# Calculated surface energy, work function and band gap for films with (110) faces that contain sulfur

The surface energy, work function and band gap tabulated here were calculated for 10 films with (110) faces that contain sulfur. The calculations used PBEsol and were run in GPAW 26.7.0.

```
crystal         crystal structure    film  surface energy (J/m²)  work function (eV)  band gap (eV)
PtReTe2S2(110)               Imm2  10.2 Å                  0.444               5.042          0.000
NiS(110)                rock salt   9.9 Å                  0.873               5.019          0.000
CdS(110)                rock salt  13.3 Å                  0.733               5.003          0.000
MgHgS2(110)                P4/mmm  10.7 Å                  0.329               4.912          0.000
RuS2(110)                    Pa-3   5.9 Å                  2.091               4.836          0.000
ReMoTe2S2(110)               Imm2  15.0 Å                  0.590               4.753          0.000
CdSnS2(110)                P4/mmm  11.1 Å                  0.269               4.177          0.000
SnS(110)                rock salt   6.1 Å                  0.568               4.013          0.000
PbSnS2(110)                P4/mmm  14.6 Å                  0.274               3.683          0.000
ScS(110)                rock salt   9.1 Å                  1.176               3.126          0.000
```

Within this set, knowing the work function of a crystal says little about its surface energy. Of the crystals listed, RuS2(110) has the highest surface energy, at 2.091 J/m², and CdSnS2(110) the lowest surface energy, at 0.269 J/m². Although the work function of MgHgS2(110) (4.912 eV) is close to that of RuS2(110) (4.836 eV), their surface energies differ markedly: 0.329 J/m² against 2.091 J/m². A mean surface energy of 0.370 J/m² is found for the 3 crystals that contain tin, and one of 0.891 J/m² for those that do not.